# Crystals that contain cobalt: degree of spin polarisation near the Fermi level, net spin moment per atom and mean nearest-neighbour distance

This table holds calculated degree of spin polarisation near the Fermi level, net spin moment per atom and mean nearest-neighbour distance for 9 crystals that contain cobalt. The method is r2SCAN, and the program is VASP.

| crystal | structure | degree of spin polarisation (%) | net moment per atom (μB) | mean nearest-neighbour distance (Å) |
|---|---|---|---|---|
| MnCo3 | Cu3Au type | 59.4 | 2.3 | 2.552 |
| AlCoCuIr | P3m1 | 30.5 | 0.4 | 2.514 |
| Fe2Co2Ni | R3m | 66.3 | 2.0 | 2.478 |
| CoRu | NiAs type | 6.7 | 1.1 | 2.576 |
| In2Co3Bi2 | C2/m | 1.5 | 0.5 | 2.543 |
| Co2Ni | Cm | 69.7 | 1.4 | 2.454 |
| NbCo2Pt | Heusler | 16.3 | 0.9 | 2.624 |
| CoNi3 | I4/mmm | 71.7 | 1.0 | 2.451 |
| CoRh | P-3m1 | 30.7 | 1.1 | 2.539 |

The mean nearest-neighbour distance is mostly smaller where the degree of spin polarisation near the Fermi level is higher. Compare MnCo3 with AlCoCuIr. With 59.4 %, MnCo3 has the higher degree of spin polarisation near the Fermi level (against 30.5 %), yet its mean nearest-neighbour distance of 2.552 Å is larger than the 2.514 Å of AlCoCuIr. Mean nearest-neighbour distance ranges from 2.451 Å for CoNi3 to 2.624 Å for NbCo2Pt.